The table below lists change in volume per atom, gap between filled and empty levels and distance to the site's neighbours for 7 cadmium-doped crystals, all calculated with PBE in GPAW.

```
crystal      crystal structure                      defect  change in volume (%)  gap between filled and empty levels (eV)  mean distance to neighbours (Å)
Ga2In2SeS3                  Pm  Cd-doped, cell of 32 atoms                  9.13                                     0.000                           2.6135
Al2Ga3InAs6               P3m1  Cd-doped, cell of 48 atoms                  0.63                                     0.000                           2.6146
GaIn2As3                  P3m1  Cd-doped, cell of 24 atoms                 -0.39                                     0.000                           2.6389
Zn4Te2SeS                 P3m1  Cd-doped, cell of 32 atoms                  1.47                                     0.290                           2.6862
NaTiCu3Se4               P-43m  Cd-doped, cell of 36 atoms                  0.00                                     0.080                           2.7055
Li2S              antifluorite  Cd-doped, cell of 48 atoms                  2.82                                     0.203                           2.7292
Li5CuCl6                  P3m1  Cd-doped, cell of 36 atoms                  3.19                                     0.096                           2.8111
```

The 3 crystals that contain indium have a mean gap between filled and empty levels of 0.000 eV, and the others one of 0.167 eV. The distance to the site's neighbours and the gap between filled and empty levels tend to go up together: where the distance to the site's neighbours is larger, the gap between filled and empty levels is mostly larger as well. The tendency does not hold for Cd-doped Li5CuCl6 compared with Cd-doped Zn4Te2SeS. Although the distance to the site's neighbours of Cd-doped Li5CuCl6 is larger, at 2.8111 Å against 2.6862 Å, its gap between filled and empty levels of 0.096 eV is smaller than the 0.290 eV of Cd-doped Zn4Te2SeS.